Effective electron mass, shear modulus, band gap and bulk modulus in crystals of three elements

This table gives calculated values of the effective electron mass, shear modulus, band gap and bulk modulus for 7 crystals of three elements. The calculations were carried out with WC in SIESTA 5.4.2.

<table>
<tr><th>crystal</th><th>structure</th><th>electron mass (mₑ)</th><th>shear modulus (GPa)</th><th>band gap (eV)</th><th>bulk modulus (GPa)</th></tr>
<tr><td>Mg8SiGe3</td><td>Pm-3m</td><td>0.230</td><td>46</td><td>0.350</td><td>56.02</td></tr>
<tr><td>LiSbSe2</td><td>R-3m</td><td>0.157</td><td>29</td><td>0.549</td><td>46.22</td></tr>
<tr><td>LiAg2Br3</td><td>Cmmm</td><td>0.210</td><td>13</td><td>0.948</td><td>42.86</td></tr>
<tr><td>MgSiAs2</td><td>I-42d</td><td>0.338</td><td>26</td><td>1.236</td><td>61.48</td></tr>
<tr><td>BaAu2O2</td><td>I4_1/amd</td><td>0.321</td><td>18</td><td>1.599</td><td>75.40</td></tr>
<tr><td>Na3BrCl2</td><td>Immm</td><td>0.361</td><td>14</td><td>4.515</td><td>23.15</td></tr>
<tr><td>KNa2Cl3</td><td>Immm</td><td>0.415</td><td>12</td><td>4.985</td><td>21.61</td></tr>
</table>

The band gap ranges from 0.350 eV for Mg8SiGe3 to 4.985 eV for KNa2Cl3. A larger effective electron mass usually goes together with a larger band gap in this table. The comparison of Mg8SiGe3 with LiSbSe2 runs against this pattern. Although Mg8SiGe3 has a larger effective electron mass (0.230 mₑ versus 0.157 mₑ), its band gap of 0.350 eV is smaller than that of LiSbSe2 (0.549 eV). Band gaps from WC tend to be smaller than measured band gaps.